### Calculated maximum zone-centre phonon frequency without LO shift and volume per atom for crystals that contain lead

This covers 9 crystals that contain lead. For each one the table gives maximum zone-centre phonon frequency without LO shift and volume per atom, calculated with MACE-MPA-0 in MACE.

```
crystal                max. phonon at Γ, no LO shift (cm⁻¹)  volume per atom (Å³)
TlPb2 (P6/mmm)                                         76.6                  32.1
Si5Pb3 (Amm2)                                         403.3                  27.6
SrHf2PbSe6 (Amm2)                                     217.6                  27.5
MoPb2 (I4/mmm)                                        137.1                  22.5
BaNi2SiPb (I4mm)                                      327.1                  22.5
NbCoPb (half-Heusler)                                 230.1                  18.8
Zr2SnPb3O9 (Cmmm)                                     757.7                  14.6
Si6GePb2C7 (P3m1)                                     835.5                  13.6
CaNbFePbO6 (F-43m)                                    707.2                  12.9
```

For volume per atom, TlPb2 is at the top with 32.1 Å³. CaNbFePbO6 is at the bottom with 12.9 Å³. If you sort by maximum zone-centre phonon frequency without LO shift, the volume per atom mostly drops as you go. A higher maximum zone-centre phonon frequency without LO shift tends to mean a smaller volume per atom. The trend breaks for Si5Pb3 and MoPb2. Their maximum zone-centre phonon frequencies without LO shift are 403.3 cm⁻¹ and 137.1 cm⁻¹, their volumes per atom 27.6 Å³ and 22.5 Å³. So Si5Pb3 has the higher maximum zone-centre phonon frequency without LO shift but a larger volume per atom.